### Results for crystals that contain lanthanum: maximum zone-centre phonon frequency without LO shift, band gap and minimum optical phonon frequency

The table lists maximum zone-centre phonon frequency without LO shift, band gap and minimum optical phonon frequency for 10 crystals that contain lanthanum, calculated with r2SCAN+rVV10 in the unnamed code.

| crystal | structure | max. phonon at Γ, no LO shift (cm⁻¹) | band gap (eV) | min. optical phonon at Γ (cm⁻¹) |
|---|---|---|---|---|
| Ba2LaTaO6 | R-3 | 793 | 4.20 | 33.84 |
| La2MnCdO6 | R-3 | 686 | 2.59 | 84.99 |
| La2Si2O7 | Fd-3m | 684 | 4.84 | 44.33 |
| La2HfPbO6 | R-3 | 668 | 2.51 | 71.83 |
| La2TiPbO6 | R-3 | 661 | 2.27 | 60.10 |
| La2ZrPbO6 | R-3 | 655 | 2.56 | 70.66 |
| La2SnPbO6 | R-3 | 619 | 2.47 | 82.85 |
| LaBiS2O | P4/nmm | 505 | 1.09 | -78.78 |
| LaBiI2O2 | P4mm | 453 | 1.92 | 24.09 |
| LaBiTe2O | P4/nmm | 422 | 0.68 | 20.03 |

Of all entries, La2Si2O7 has the largest band gap (4.84 eV) and LaBiTe2O the smallest band gap (0.68 eV). Crystals with a larger band gap mostly have a higher maximum zone-centre phonon frequency without LO shift as well. An exception appears with La2Si2O7 (band gap 4.84 eV, maximum zone-centre phonon frequency without LO shift 684 cm⁻¹) and Ba2LaTaO6 (band gap 4.20 eV, maximum zone-centre phonon frequency without LO shift 793 cm⁻¹): the crystal with the larger band gap, La2Si2O7, has the lower maximum zone-centre phonon frequency without LO shift. Replacing one element by its heavier group neighbours, as in La2TiPbO6 2.27 eV, La2ZrPbO6 2.56 eV, La2HfPbO6 2.51 eV, moves the band gap in both directions. Averaged over the 3 crystals that contain bismuth, the band gap is 1.23 eV, against 3.06 eV for the rest.

A quick reading aid for the table: negative entries are imaginary frequencies, and any such mode shows that the structure is not stable as given. Calculations of this kind do not show whether all of these crystals can be made, and some of them exist only on paper.